## Computed substitution energy, maximum atomic spin moment and change in volume per atom of selenium-doped crystals

The table lists substitution energy, maximum atomic spin moment and change in volume per atom for 8 selenium-doped crystals. All values were calculated with PBEsol in VASP.

| crystal | crystal structure | defect | substitution energy (eV) | max. spin moment of an atom (μB) | change in volume (%) |
|---|---|---|---|---|---|
| Mg3Br4F2 | I4/mmm | Se-doped, cell of 36 atoms | 2.3 | 0.46 | −0.10 |
| Cs2ReCl6 | Fm-3m | Se-doped, cell of 36 atoms | 1.8 | 2.28 | −0.09 |
| Rb2AgMoCl6 | Fm-3m | Se-doped, cell of 30 atoms | 1.6 | 2.37 | 0.32 |
| InP | zinc blende | Se-doped, cell of 32 atoms | 3.0 | 0.17 | 0.52 |
| Cs2BrCl | P4/mmm | Se-doped, cell of 32 atoms | 3.3 | 0.47 | 0.93 |
| Li3ClO | Pm-3m | Se-doped, cell of 40 atoms | 2.8 | 0.24 | 0.97 |
| NaCl | Immm | Se-doped, +0.75% biaxial strain in the (110) plane, cell of 32 atoms | 3.6 | 0.48 | 1.63 |
| K2NaCl3 | P-3m1 | Se-doped, cell of 24 atoms | 3.5 | 0.49 | 1.64 |

At the top of the range in change in volume per atom stands Se-doped K2NaCl3 with 1.64 %. At the bottom stands Se-doped Mg3Br4F2 with −0.10 %. On the whole, change in volume per atom follows substitution energy: where the substitution energy is higher, the change in volume per atom tends to be larger. Compare Se-doped Mg3Br4F2 with Se-doped Rb2AgMoCl6. Se-doped Mg3Br4F2 has the higher substitution energy, 2.3 eV against 1.6 eV, and still its change in volume per atom of −0.10 % is smaller than the 0.32 % of Se-doped Rb2AgMoCl6. These are neutral defects, and their energies take the pure elements as the source and sink of atoms.